The table lists the formation energy and mean nearest-neighbour distance of 13 crystals of space group R-3m. All values were calculated with PBE in VASP.

| crystal | formation energy (eV/atom) | mean nearest-neighbour distance (Å) |
|---|---|---|
| Hf3Ti4N7 | -1.71 | 2.18 |
| RbKCu2O3 | -0.78 | 2.18 |
| GeSnO2 | -0.73 | 2.44 |
| Al6C3O2 | -0.69 | 1.97 |
| NbSn3S8 | -0.47 | 2.54 |
| Nb4WC5 | -0.46 | 2.22 |
| ZrHgN2 | -0.29 | 2.33 |
| Sn2TeS3 | -0.29 | 2.67 |
| Zr2TiZn | -0.03 | 2.92 |
| Zn2Ag3 | -0.01 | 2.80 |
| Ga5Bi | 0.07 | 2.79 |
| In6As | 0.13 | 2.73 |
| MgTl2N2 | 0.30 | 2.35 |

The mean nearest-neighbour distance is largest for Zr2TiZn (2.92 Å). It is smallest for Al6C3O2 (1.97 Å). Crystals with a larger mean nearest-neighbour distance mostly have a higher formation energy as well. This is a tendency, not a strict rule. Zr2TiZn and MgTl2N2 do not fit the tendency. Zr2TiZn has a larger mean nearest-neighbour distance (2.92 Å, against 2.35 Å for MgTl2N2). Its formation energy is lower all the same (-0.03 eV/atom, against 0.30 eV/atom).